For 13 crystals that contain vanadium, the table lists maximum atomic spin moments as calculated at the HSE06 level in the unnamed code. All structures used here had first been relaxed with PBE+D3(BJ). The mean atomic mass is not a calculated result but follows directly from the formula.

```
crystal  structure  mean atomic mass (u)  max. spin moment of an atom (μB)
V2WMoS8      P-6m2                 53.18                               1.0
HfVS4         P2/m                 59.61                               1.0
V2Se3S       P-3m1                 61.81                               1.1
VSnS4         C2/m                 49.65                               1.1
VSe2     CdI2 type                 69.63                               1.4
VSnSeS3     P2_1/m                 57.47                               1.4
ScVF6        P-31m                 26.24                               1.6
VSnSe4        P2/m                 80.92                               1.6
LaVS4         P2/m                 53.02                               1.6
ScVCl6       P-31m                 38.57                               1.8
ScVBr6       P-31m                 71.92                               1.9
ScVI6        P-31m                107.16                               2.1
VS2           Pa-3                 38.35                               2.3
```

I see no clear relation between mean atomic mass and maximum atomic spin moment in this table. Although the mean atomic mass of V2WMoS8 (53.18 u) is close to that of LaVS4 (53.02 u), their values of maximum atomic spin moment, 1.0 μB and 1.6 μB, are well separated.